### Table: mean nearest-neighbour distance and density of states near the Fermi level of single layers that contain sulfur

The table below lists the mean nearest-neighbour distance and density of states near the Fermi level of 7 single layers that contain sulfur, calculated with r2SCAN+SOC in the unnamed plane-wave code.

```
crystal   mean nearest-neighbour distance (Å)  DOS within 0.2 eV of the Fermi level (states/eV per atom)
NbSeS                                  2.5201                                                        0.9
TaSeS                                  2.5131                                                        0.7
NbSnS4                                 2.5103                                                        0.4
WSn3SeS7                               2.4859                                                        0.3
TaS2                                   2.4699                                                        0.5
NbMoS4                                 2.4255                                                        0.4
ReSeS                                  2.4248                                                        0.3
```

On the whole, the mean nearest-neighbour distance is larger where the density of states near the Fermi level is higher. The trend does not hold everywhere. Compare NbMoS4 and WSn3SeS7, with a density of states near the Fermi level of 0.4 states/eV per atom and 0.3 states/eV per atom respectively. Although NbMoS4 has the higher density of states near the Fermi level, its mean nearest-neighbour distance of 2.4255 Å is smaller than the 2.4859 Å found for WSn3SeS7.